# Calculated band gaps for crystals of space group Pm that contain nitrogen

For 7 crystals of space group Pm that contain nitrogen, we calculated the band gaps with r2SCAN, running GPAW 26.7.0. Here is what came out. The mean atomic mass is not a calculated result. It follows directly from the formula.

\begin{tabular}{lrr}
\hline
crystal & band gap (eV) & mean atomic mass (u) \\
\hline
KNaH4N2 & 2.385 & 11.77 \\
In3BN4 & 0.436 & 51.41 \\
GeSn5N8 & 0.727 & 55.59 \\
HfGeSn4N8 & 0.949 & 59.86 \\
AlIn7AsN7 & 0.000 & 62.73 \\
Hf3Ti2MoN6 & 0.000 & 67.60 \\
TaNbW2C2N2 & 0.000 & 86.70 \\
\hline
\end{tabular}

On the whole, the mean atomic mass goes down as the band gap goes up, although some crystals may not fit the trend. The trend does not hold for HfGeSn4N8 compared with In3BN4. With 0.949 eV against 0.436 eV, HfGeSn4N8 has the larger band gap, but its mean atomic mass of 59.86 u is higher than that of In3BN4, which is 51.41 u.